### Crystals of space group R-3m that contain sulfur compared by density, mean nearest-neighbour distance and band gap

The table lists 8 crystals of space group R-3m that contain sulfur with their density, mean nearest-neighbour distance and band gap. We calculate all values with PBEsol in Quantum ESPRESSO 7.5.

| crystal | density (g/cm³) | mean nearest-neighbour distance (Å) | band gap (eV) |
|---|---|---|---|
| Al2CdSO3 | 4.739 | 2.0554 | 1.6 |
| Ba2TeS | 4.930 | 3.2709 | 1.4 |
| ScTlS2 | 5.862 | 2.7143 | 0.6 |
| InAgS2 | 6.221 | 2.6556 | 0.0 |
| CuSbS2 | 5.727 | 2.5726 | 0.0 |
| Sn5Se4S | 6.084 | 2.9428 | 0.0 |
| Zn2SeS | 5.910 | 2.5494 | 0.0 |
| Mn2Co3S2 | 6.696 | 2.2141 | 0.0 |

Al2CdSO3 shows the smallest mean nearest-neighbour distance, 2.0554 Å. Ba2TeS shows the largest, 3.2709 Å. Compare the mean nearest-neighbour distance with the band gap. No clear trend links them in this set.